### Films with (010) faces: ionisation energy and electron affinity

The values in this table are calculated ionisation energy and electron affinity for 9 films with (010) faces, obtained with PBEsol as implemented in VASP.

| crystal | crystal structure | film | ionisation energy (eV) | electron affinity (eV) |
|---|---|---|---|---|
| ScInCu2O4(010) | C2/m | 4.9 Å | 4.41 | 3.679 |
| Si7Sn(010) | Cmm2 | 9.5 Å, H-capped | 4.43 | 3.893 |
| In3Sb2As(010) | Imm2 | 20.3 Å | 4.56 | 4.431 |
| Ge4SnTe3Se2(010) | Cm | 8.2 Å | 4.68 | 4.134 |
| Zn2CdHg3Te6(010) | Cm | 20.1 Å | 4.97 | 4.350 |
| GaIn3P4(010) | Cm | 6.1 Å | 5.53 | 4.385 |
| CsI3(010) | Pnma | 13.6 Å | 5.66 | 3.807 |
| In2SiSnO7(010) | Cm | 13.3 Å | 6.97 | 4.996 |
| YTaO4(010) | P2/c | 5.4 Å | 7.69 | 3.043 |

Of all entries, In2SiSnO7(010) has the largest electron affinity (4.996 eV) and YTaO4(010) the smallest (3.043 eV). The ionisation energy and the electron affinity show no clear relation in this table. Splitting the table gives a mean electron affinity of 4.373 eV for the 4 crystals that contain indium and 3.845 eV for all others.